Crystals of the WC type: density of states near the Fermi level, lattice parameter c and volume per atom

We report the density of states near the Fermi level, lattice parameter c and volume per atom of 12 crystals of the WC type, calculated at the RPBE level with SIESTA 5.4.2.

```
crystal,DOS within 0.2 eV of the Fermi level (states/eV per atom),c (Å),volume per atom (Å³)
InAg,0.3,4.8162,22.416
AgRu,1.0,4.8985,16.384
AgIr,1.2,4.9243,16.383
TaP,0.2,3.3477,16.139
CoAg,1.0,4.6623,15.326
MoP,0.4,3.2083,14.772
AlCu,0.2,4.1522,13.996
NbN,0.1,2.8995,11.122
TaN,0.0,2.9117,11.079
WC,0.1,2.8568,10.653
MoC,0.2,2.8340,10.512
SiC,0.3,2.5861,9.355
```

With 4.9243 Å, the lattice parameter c of AgIr is the largest in the set. At the other end, SiC has 2.5861 Å. The data show a tendency for volume per atom to be larger where lattice parameter c is larger. For AgIr and InAg, the trend is reversed: 4.9243 Å against 4.8162 Å in lattice parameter c, but 16.383 Å³ against 22.416 Å³ in volume per atom, so the volume per atom of AgIr is smaller. The 4 crystals that contain silver have a mean lattice parameter c of 4.8253 Å, the others 3.0995 Å. For InAg and AgRu, the lattice parameters c almost coincide at 4.8162 Å and 4.8985 Å, while the volumes per atom are 22.416 Å³ and 16.384 Å³.

Compared with measurements, RPBE usually gives slightly larger volumes and therefore slightly lower densities.